Computed electronic permittivity and bulk modulus of selected crystals of space group Fm-3m

Table contents: electronic permittivity and bulk modulus of 9 crystals of space group Fm-3m, from PBEsol calculations performed with the unnamed plane-wave code.

| crystal | electronic relative permittivity | bulk modulus (GPa) |
|---|---|---|
| K2MgZnF6 | 2.240 | 76 |
| Ca2SiGeO6 | 4.061 | 211 |
| Ca2TaAlO6 | 4.417 | 188 |
| Cs2SeBr6 | 4.501 | 12 |
| Ba2TaAlO6 | 4.704 | 176 |
| Sr2ScNbO6 | 4.960 | 164 |
| BaZr2PbO6 | 5.955 | 166 |
| TiSnPb2O6 | 7.190 | 176 |
| LiRePb2O6 | 7.416 | 107 |

No clear relation between electronic permittivity and bulk modulus is apparent in this set. The electronic permittivity averages 6.854 over the 3 entries that contain lead and 4.147 over all other entries. Despite similar electronic permittivity (4.417 for Ca2TaAlO6, 4.501 for Cs2SeBr6), the bulk modulus differs markedly: 188 GPa against 12 GPa. LiRePb2O6 has the highest electronic permittivity in the table (7.416), and K2MgZnF6 has the lowest electronic permittivity (2.240).